Using UPET 0.3.1 at the PET-OMat-S level, we obtained the volume per atom and density of 7 crystals of two elements, as listed below. From the formula alone, the mean atomic mass is fixed, so it is not a computed result.

| crystal | structure | mean atomic mass (u) | volume per atom (Å³) | density (g/cm³) |
|---|---|---|---|---|
| TaW | I4_1/amd | 182.39 | 17.070 | 17.7 |
| Rh3Ru | Cu3Au type | 102.45 | 13.957 | 12.2 |
| CoRh | CsCl type | 80.92 | 13.049 | 10.3 |
| Mn3Pt | P6_3/mmc | 89.97 | 12.133 | 12.3 |
| Co5Cu3 | R-3m | 60.66 | 11.200 | 9.0 |
| Co3Ni | P6_3/mmc | 58.87 | 10.776 | 9.1 |
| VH | rock salt | 25.98 | 7.700 | 5.6 |

The density ranges from 5.6 g/cm³ for VH to 17.7 g/cm³ for TaW. There is a clear tendency for the density to be higher in crystals whose mean atomic mass is higher.

One departure from this trend involves Rh3Ru and Mn3Pt: although the mean atomic mass of Rh3Ru is higher (102.45 u versus 89.97 u), its density, 12.2 g/cm³, is lower than that of Mn3Pt, 12.3 g/cm³. In terms of atomic quantities, the density equals the mean atomic mass over the volume per atom, and the product of this ratio, in u/Å³, with 1.6605 gives g/cm³.